The table lists net spin moment per atom and c-axis product of resistivity and mean free path for 8 crystals that contain cobalt. All values were calculated with PBEsol in VASP 6.6.1.

```
crystal	structure	net moment per atom (μB)	c-axis product of resistivity and mean free path (×10⁻¹⁶ Ω m²)
AlCoCu2	R-3m	0.4	12.3
CaCo2P2	I4/mmm	0.2	11.3
CoNiCu2	R-3m	0.4	10.7
CoCu2Ag	R3m	0.4	9.6
Co2RhMo	P3m1	0.6	8.5
CoCu2	CdI2 type	0.5	8.1
Co2Rh	CdI2 type	1.3	6.1
Co2Ru	CdI2 type	0.9	5.1
```

AlCoCu2 and Co2Ru mark the two ends of the c-axis product of resistivity and mean free path range. The value is 12.3 ×10⁻¹⁶ Ω m² for AlCoCu2 and 5.1 ×10⁻¹⁶ Ω m² for Co2Ru. In most cases, the crystal with the larger net spin moment per atom has the smaller c-axis product of resistivity and mean free path.

The tendency does not hold for AlCoCu2 and CaCo2P2. Here AlCoCu2 has the larger net spin moment per atom, 0.4 μB against 0.2 μB, but a larger c-axis product of resistivity and mean free path, 12.3 ×10⁻¹⁶ Ω m² against 11.3 ×10⁻¹⁶ Ω m². Mean c-axis product of resistivity and mean free path: 10.2 ×10⁻¹⁶ Ω m² for the 4 crystals that contain copper, 7.8 ×10⁻¹⁶ Ω m² for the rest.